# Calculated bulk modulus and volume per atom for crystals of two elements

All values in the table come from PET-OMat-S calculations in UPET, and they cover the bulk modulus and volume per atom of 10 crystals of two elements.

```
crystal    structure  bulk modulus (GPa)  volume per atom (Å³)
Mg3Hg     Cu3Au type                42.1                 21.39
HgS      zinc blende                47.0                 26.98
SiSn      I2_12_12_1                53.4                 27.55
Fe3Te4          C2/m                73.0                 19.95
TiAl3         I4/mmm               100.3                 15.84
TiAl3     Cu3Au type               101.0                 15.75
Ge5C3             Cm               106.5                 14.83
Co4Pd         I4/mmm               160.9                 11.83
Ni2Pd          P-3m1               186.8                 12.49
CuRu3     Cu3Au type               245.6                 13.49
```

Looking at volume per atom, SiSn comes out highest at 27.55 Å³ and Co4Pd lowest at 11.83 Å³. Broadly speaking, a crystal with a higher bulk modulus has a smaller volume per atom, but the pattern is not strict. SiSn doesn't follow this. Its bulk modulus is higher than that of Mg3Hg (53.4 GPa against 42.1 GPa), yet its volume per atom, 27.55 Å³, is larger than the 21.39 Å³ of Mg3Hg. Likewise, CuRu3 has a higher bulk modulus than Co4Pd, 245.6 GPa against 160.9 GPa, but a larger volume per atom, 13.49 Å³ against 11.83 Å³.